For 10 bismuth-doped crystals, distance to the site's neighbours and change in volume per atom were computed at the r2SCAN+D3(BJ) level using VASP 6.6.1 and are summarized in the table.

```json
[
  {"crystal": "MoSe2", "crystal structure": "P6_3/mmc", "defect": "Bi-doped, cell of 24 atoms", "mean distance to neighbours (Å)": 2.742, "change in volume (%)": 5.15},
  {"crystal": "NbWTeSe3", "crystal structure": "P3m1", "defect": "Bi-doped, cell of 24 atoms", "mean distance to neighbours (Å)": 2.809, "change in volume (%)": 4.48},
  {"crystal": "HgSe", "crystal structure": "P3_221", "defect": "Bi-doped, cell of 24 atoms", "mean distance to neighbours (Å)": 2.754, "change in volume (%)": 2.22},
  {"crystal": "Mo2SeS3", "crystal structure": "P-3m1", "defect": "Bi-doped, cell of 36 atoms", "mean distance to neighbours (Å)": 2.888, "change in volume (%)": 1.08},
  {"crystal": "NbSe2", "crystal structure": "P-6m2", "defect": "Bi-doped, cell of 36 atoms", "mean distance to neighbours (Å)": 3.076, "change in volume (%)": 0.61},
  {"crystal": "PtTe", "crystal structure": "R-3m", "defect": "Bi-doped, cell of 28 atoms", "mean distance to neighbours (Å)": 2.700, "change in volume (%)": 0.39},
  {"crystal": "HfTaTe4", "crystal structure": "P2/m", "defect": "Bi-doped, cell of 24 atoms", "mean distance to neighbours (Å)": 2.928, "change in volume (%)": 0.07},
  {"crystal": "Sb2TeSe2", "crystal structure": "R3m", "defect": "Bi-doped, cell of 35 atoms", "mean distance to neighbours (Å)": 2.989, "change in volume (%)": -0.35},
  {"crystal": "HgO", "crystal structure": "Pnma", "defect": "Bi-doped, cell of 32 atoms", "mean distance to neighbours (Å)": 2.278, "change in volume (%)": -0.49},
  {"crystal": "TaWTe2Se2", "crystal structure": "P3m1", "defect": "Bi-doped, cell of 24 atoms", "mean distance to neighbours (Å)": 3.007, "change in volume (%)": -0.66}
]
```

Within this table, distance to the site's neighbours does not follow change in volume per atom in any evident way. The distance to the site's neighbours ranges from 2.278 Å for Bi-doped HgO to 3.076 Å for Bi-doped NbSe2.